Table of volume per atom, maximum zone-centre phonon frequency without LO shift, density and minimum optical phonon frequency: crystals that contain lanthanum

For 13 crystals that contain lanthanum I calculated the volume per atom, maximum zone-centre phonon frequency without LO shift, density and minimum optical phonon frequency with PBE+D3(BJ), using CP2K. The results are in the table.

```
crystal             volume per atom (Å³)  max. phonon at Γ, no LO shift (cm⁻¹)  density (g/cm³)  min. optical phonon at Γ (cm⁻¹)
LaInTe3 (P3m1)                      37.5                                   187            5.635                            19.05
LaAlTe3 (P3m1)                      35.0                                   357            5.201                            30.14
LaBi2 (Cmmm)                        31.6                                   126            9.753                            29.53
LaPb3 (Cu3Au type)                  29.7                                   120           10.625                            58.28
LaAlSe3 (I-4m2)                     29.3                                   338            4.565                            12.41
LaAlS3 (I-4m2)                      25.5                                   416            3.412                            15.64
LaZnCu (Imm2)                       20.5                                   183            7.221                            64.38
LaAgO2 (R-3m)                       19.6                                   567            5.910                            79.54
LaB2 (I4/mmm)                       18.6                                  1091            4.781                           158.08
LaCuO2 (R-3m)                       18.3                                   636            5.331                           108.62
LaC2 (I4/mmm)                       16.8                                  1673            5.384                           289.60
LaLuO3 (P3m1)                       14.6                                   519            8.216                           100.69
LaB6 (Pm-3m)                        10.1                                  1287            4.806                           187.74
```

As a rule in this table, a larger volume per atom goes together with a lower minimum optical phonon frequency. An exception is LaAlTe3: its volume per atom is larger than that of LaAlSe3 (35.0 Å³ against 29.3 Å³), yet its minimum optical phonon frequency is higher (30.14 cm⁻¹ against 12.41 cm⁻¹). The volume per atom ranges from 10.1 Å³ for LaB6 to 37.5 Å³ for LaInTe3.